**Volume per atom and density of crystals that contain magnesium**

Here we compare volume per atom and density for 9 crystals that contain magnesium. The values come from calculations with LDA, run in VASP 6.6.1. The mean atomic mass is not a calculated result. It follows from the formula.

```
crystal          volume per atom (Å³)  density (g/cm³)  mean atomic mass (u)
Sr3Mg (Fm-3m)                    38.9             3.07                 71.79
CaMg (R-3m)                      29.9             1.79                 32.19
LiMg (P-3m1)                     20.2             1.29                 15.62
MgS (CsCl type)                  16.6             2.82                 28.18
SrMg (R-3m)                      35.6             2.61                 55.96
Li3Mg (Pmm2)                     18.8             0.99                 11.28
LiMg2 (R32)                      20.2             1.52                 18.52
CaMg3 (Fm-3m)                    24.1             1.95                 28.25
Y3Mg (Fm-3m)                     27.3             4.42                 72.76
```

Of all the crystals here, Sr3Mg has the largest volume per atom. Its value is 38.9 Å³. The smallest volume per atom is that of MgS, 16.6 Å³. In most cases, the mean atomic mass is higher when the volume per atom is larger. This is a tendency, not a law. One exception is LiMg compared with MgS. The volume per atom of LiMg is larger (20.2 Å³ against 16.6 Å³). Its mean atomic mass, 15.62 u, is still lower than the 28.18 u of MgS. Another case goes against the trend. Compare SrMg with Y3Mg. For volume per atom, SrMg leads with 35.6 Å³, while Y3Mg has 27.3 Å³. For mean atomic mass, the order does not follow: SrMg has 55.96 u, Y3Mg has 72.76 u, so the value for SrMg is lower. The 3 crystals that contain lithium have a mean volume per atom of 19.7 Å³. The others average 28.7 Å³.

With LDA, volumes tend to be slightly too small. The densities are then slightly too high.